Calculations with PBE in VASP 6.6.1 were carried out for 9 films with (010) faces, and the resulting minimum direct gap and mean nearest-neighbour distance are tabulated below.

```
crystal           crystal structure                   film  minimum direct gap (eV)  mean nearest-neighbour distance (Å)
Al4AsP3(010)                     Cm                  5.9 Å                    0.396                                2.368
GaInN2(010)                      Cm                  8.5 Å                    0.694                                1.983
Al2InSb3(010)                  Imm2                 13.5 Å                    0.996                                2.716
TiSiO4(010)                    Cmmm                 12.7 Å                    1.117                                1.819
Zn3CdHg2Se6(010)                 Cm                  6.3 Å                    1.260                                2.487
SiGeO4(010)                    Cmmm                  6.2 Å                    2.365                                1.793
Al4As3F3(010)                    Cm                  4.0 Å                    2.463                                2.038
ZrHfO4(010)                    Pmmn                  5.4 Å                    2.559                                2.064
CaF2(010)                         –  8 Å, F at the surface                    5.679                                2.242
```

If the crystals are sorted by mean nearest-neighbour distance, the values of minimum direct gap show no recognisable trend. The minimum direct gap ranges from 0.396 eV for Al4AsP3(010) to 5.679 eV for CaF2(010).